Mean nearest-neighbour distance and surface energy of films with (001) faces that contain molybdenum

In this exercise we look at 9 films with (001) faces that contain molybdenum. Their mean nearest-neighbour distance and surface energy were calculated with PET-OMAD-S, using UPET 0.3.1, and are listed in the table.

| crystal | crystal structure | film | mean nearest-neighbour distance (Å) | surface energy (J/m²) |
|---|---|---|---|---|
| CaMoO4(001) | I4_1/a | 8.3 Å | 1.8729 | 0.46 |
| MoO2(001) | P4_2/mnm | 4.0 Å | 1.9312 | 1.74 |
| AlMoB(001) | Cmcm | 7.7 Å | 2.1254 | 2.84 |
| MoGe(001) | P2_13 | 7.4 Å | 2.5101 | 1.98 |
| MoSi2(001) | I4/mmm | 7.8 Å | 2.5380 | 2.39 |
| W2MoSi6(001) | Fmmm | 6.8 Å | 2.5414 | 2.32 |
| HfMoSi(001) | Pnma | 4.1 Å | 2.5634 | 2.58 |
| WMo2(001) | Fmmm | 13.3 Å | 2.6675 | 3.00 |
| Ta6Mo(001) | C2/m | 21.7 Å | 2.7418 | 2.95 |

The mean nearest-neighbour distance ranges from 1.8729 Å for CaMoO4(001) to 2.7418 Å for Ta6Mo(001). On the whole, the mean nearest-neighbour distance is larger where the surface energy is higher. AlMoB(001) goes against this tendency. Its surface energy is higher than that of W2MoSi6(001) (2.84 J/m² against 2.32 J/m²), yet its mean nearest-neighbour distance, 2.1254 Å, is smaller than the 2.5414 Å of W2MoSi6(001).